The following table holds calculated surface energy and band gap for 6 films with (110) faces that contain hydrogen. Quantum ESPRESSO 7.5 was used with PBE for all of them.

\begin{tabular}{lrrrr}
\hline
crystal & crystal structure & film & surface energy (J/m²) & band gap (eV) \\
\hline
CsH(110) & CsCl type & 16.3 Å & 0.152 & 2.11 \\
RbNaHI(110) & P4mm & 12.3 Å & 0.067 & 3.14 \\
LaH3(110) & Fm-3m & 9.8 Å & 0.756 & 0.73 \\
NaLiGaH2(110) & I4mm & 6.4 Å & 0.171 & 0.00 \\
AlHO2(110) & Pnma & 6.9 Å & 2.020 & 3.15 \\
CaHF(110) & half-Heusler & 5.8 Å & 0.565 & 3.67 \\
\hline
\end{tabular}

The band gap ranges from 0.00 eV for NaLiGaH2(110) to 3.67 eV for CaHF(110). Sort the crystals by band gap. The surface energy then follows no clear trend. Compare RbNaHI(110) with AlHO2(110). The band gap is almost equal, 3.14 eV against 3.15 eV. The surface energy is not, 0.067 J/m² against 2.020 J/m².